**Calculated net spin moments per atom for crystals of two elements**

Using Elk at the RPBE level, we calculated the net spin moments per atom of 6 crystals of two elements. The values are listed below. The geometries come from an earlier relaxation with PBE. No calculation was needed for the mean atomic mass, which is obtained from the formula.

```
crystal           net moment per atom (μB)  mean atomic mass (u)
MnAl (CsCl type)                      0.94                    41
AlFe (CsCl type)                      0.36                    41
CoSi (CsCl type)                      0.30                    44
MnSe (wurtzite)                       2.50                    67
Gd2O3 (P-3m1)                         2.80                    72
LaSm (R-3m)                           3.43                   145
```

At the top of the range for net spin moment per atom is LaSm, with 3.43 μB. At the bottom is CoSi, with 0.30 μB. On the whole, the net spin moment per atom is larger where the mean atomic mass is higher. CoSi and MnAl go against this tendency. The mean atomic mass is higher for CoSi (44 u) than for MnAl (41 u), whereas the net spin moment per atom of CoSi, 0.30 μB, is smaller than that of MnAl, 0.94 μB.